Lattice parameter a and density for crystals with the antifluorite structure

I calculated the lattice parameter a and density of 17 crystals with the antifluorite structure with r2SCAN, using VASP 6.6.1, and put the results in the table below. The mean atomic mass isn't a calculated result. It follows directly from the formula.

| crystal | a (Å) | mean atomic mass (u) | density (g/cm³) |
|---|---|---|---|
| Ta2In | 6.413 | 159 | 12.01 |
| Hf2Si | 6.271 | 128 | 10.37 |
| In2Au | 6.586 | 142 | 9.92 |
| Al2Pt | 5.900 | 83 | 8.05 |
| Al2Au | 6.005 | 84 | 7.70 |
| Zn2C | 5.161 | 48 | 6.90 |
| Tl2I | 8.177 | 179 | 6.51 |
| In2Sb | 7.381 | 117 | 5.80 |
| Te2Br | 7.333 | 112 | 5.65 |
| Si2Sn | 6.537 | 58 | 4.16 |
| Si2Sb | 6.579 | 59 | 4.15 |
| Al2O | 5.614 | 23 | 2.63 |
| Mg2C | 5.413 | 20 | 2.54 |
| Li2O | 4.573 | 10 | 2.08 |
| K2Br | 8.146 | 53 | 1.94 |
| Na2S | 6.506 | 26 | 1.89 |
| Li2S | 5.682 | 15 | 1.66 |

The lattice parameter a ranges from 4.573 Å for Li2O up to 8.177 Å for Tl2I. As a rough trend, the entries with a higher mean atomic mass also have a larger lattice parameter a. One case that doesn't fit is Ta2In compared with K2Br. The mean atomic mass of Ta2In is 159 u and that of K2Br is 53 u, but the lattice parameter a of Ta2In (6.413 Å) is smaller than the 8.146 Å of K2Br.